**Change in volume per atom, distance to the site's neighbours and substitution energy for a set of aluminium-doped crystals**

For 12 aluminium-doped crystals, the table gives the change in volume per atom, distance to the site's neighbours and substitution energy. These are calculated values, obtained with PBEsol in the unnamed plane-wave code.

| crystal | crystal structure | defect | change in volume (%) | mean distance to neighbours (Å) | substitution energy (eV) |
|---|---|---|---|---|---|
| CoCuSi2 | Pmc2_1 | Al-doped, cell of 32 atoms | 2.540 | 2.501 | 2.53 |
| MgZn4CdO6 | Cm | Al-doped, cell of 24 atoms | -0.222 | 1.818 | -2.73 |
| FeCoNi | Imm2 | Al-doped, cell of 27 atoms | 0.483 | 2.513 | -1.10 |
| Zr5Si3 | P6_3/mcm | Al-doped, cell of 48 atoms | 0.493 | 2.929 | 1.45 |
| Mg2Ga3Ru | R-3m | Al-doped, cell of 24 atoms | 0.057 | 2.809 | -0.04 |
| Ni4SiGe | Pmn2_1 | Al-doped, cell of 24 atoms | 0.491 | 2.473 | 0.12 |
| WMoSi4C6 | P3m1 | Al-doped, cell of 48 atoms | 0.698 | 1.995 | 0.68 |
| SiGe3O8 | C2/m | Al-doped, cell of 48 atoms | 0.991 | 1.887 | 1.01 |
| ThRh2Si2 | I4/mmm | Al-doped, cell of 25 atoms | 0.821 | 2.466 | 0.68 |
| GaAg3 | Cu3Au type | Al-doped, cell of 32 atoms | -0.188 | 2.841 | -0.24 |
| Cu2HgGeS4 | I-42m | Al-doped, +1.5% biaxial strain in the (001) plane, cell of 32 atoms | -0.525 | 2.307 | -1.10 |
| TiPt3 | Cu3Au type | Al-doped, cell of 32 atoms | -0.057 | 2.751 | 0.30 |

- As a rough rule in this set, the larger the change in volume per atom, the higher the substitution energy, with some pairs breaking the pattern.
- A case that breaks the pattern is Al-doped FeCoNi. Its change in volume per atom of 0.483 % is larger than the -0.057 % of Al-doped TiPt3, and yet its substitution energy, at -1.10 eV, is lower than the 0.30 eV of Al-doped TiPt3.
- For the 6 entries that contain silicon, the change in volume per atom averages 1.006 %. For all other entries the average is -0.075 %.

All defects here carry no charge. Their energies refer to atoms exchanged with the pure elements.